The following table holds calculated work function, mean nearest-neighbour distance and density of states near the Fermi level for 9 films that contain silicon. The calculations used PBE and were run in the unnamed code.

| crystal | crystal structure | film | work function (eV) | mean nearest-neighbour distance (Å) | DOS within 0.2 eV of the Fermi level (states/eV per atom) |
|---|---|---|---|---|---|
| WSi3C4(11-20) | P3m1 | 4.7 Å | 4.77 | 1.84 | 0.236 |
| Pt2Si3(0001) | P6_3/mmc | 12.1 Å | 4.38 | 2.45 | 0.305 |
| W3MoSi8(010) | Cmmm | 11.8 Å | 4.47 | 2.57 | 0.480 |
| MoSiC2(11-20) | P6_3mc | 7.8 Å | 4.57 | 1.89 | 0.503 |
| Ti2AlPt2Si3(010) | – | 9 Å, Al at the surface | 4.51 | 2.45 | 0.611 |
| TiTaSi4(110) | C2/m | 6.9 Å | 3.66 | 2.48 | 0.646 |
| ZrHfSi2(010) | – | 11 Å, Zr at the surface | 3.86 | 2.57 | 0.667 |
| Mo2SiGe(100) | P2_1 | 14.8 Å | 4.29 | 2.50 | 0.725 |
| TiV4Si3(101) | I4/mcm | 4.2 Å | 4.19 | 2.43 | 0.962 |

A higher density of states near the Fermi level is, for the most part, accompanied by a smaller work function. Compare MoSiC2(11-20) and Pt2Si3(0001): the first has the higher density of states near the Fermi level, 0.503 states/eV per atom against 0.305 states/eV per atom, but its work function is larger, 4.57 eV against 4.38 eV.